For 13 films that contain arsenic, the ionisation energy and minimum direct gap listed here were calculated with RPBE, using VASP. The structures used here had been relaxed beforehand with PBE.

```
crystal          crystal structure                     film  ionisation energy (eV)  minimum direct gap (eV)
GaAs(11-20)               wurtzite                   10.1 Å                   5.030                    1.178
Al2Ga3As5(100)                Imm2                    8.1 Å                   5.061                    1.207
AlIn2SbAs2(100)               Imm2                    6.5 Å                   4.784                    0.737
AlGa2As3(100)                 Imm2                   10.2 Å                   4.990                    1.277
AlInAsP(11-20)                P3m1                   10.3 Å                   5.138                    1.444
K2PdAs2(100)                  Cmcm                   13.2 Å                   2.461                    0.230
PbAs2O6(11-20)               P-31m                    7.5 Å                   7.157                    2.942
In3SbAs2(110)                    –  13 Å, Sb at the surface                   4.446                    0.334
AlGaInAs3(010)                Imm2                    6.2 Å                   4.922                    0.880
InAs(110)                        –  13 Å, As at the surface                   4.785                    0.558
AlIn2AsP2(100)                Imm2                    8.3 Å                   5.265                    1.540
GaInSbAs(11-20)                R3m                    4.4 Å                   4.962                    1.498
BeGeAs2(11-20)                 R3m                    9.7 Å                   4.932                    0.220
```

Between BeGeAs2(11-20) and PbAs2O6(11-20) lies the full spread in minimum direct gap, from 0.220 eV to 2.942 eV. A larger minimum direct gap is, for the most part, accompanied by a higher ionisation energy. An exception appears with AlIn2SbAs2(100) and BeGeAs2(11-20). Although AlIn2SbAs2(100) has the larger minimum direct gap (0.737 eV against 0.220 eV), its ionisation energy of 4.784 eV is lower than the 4.932 eV of BeGeAs2(11-20). In the comparison of GaInSbAs(11-20) with Al2Ga3As5(100), the tendency is also broken. Here GaInSbAs(11-20) shows the larger minimum direct gap, 1.498 eV as opposed to 1.207 eV, but an ionisation energy of 4.962 eV that is lower than the 5.061 eV of Al2Ga3As5(100).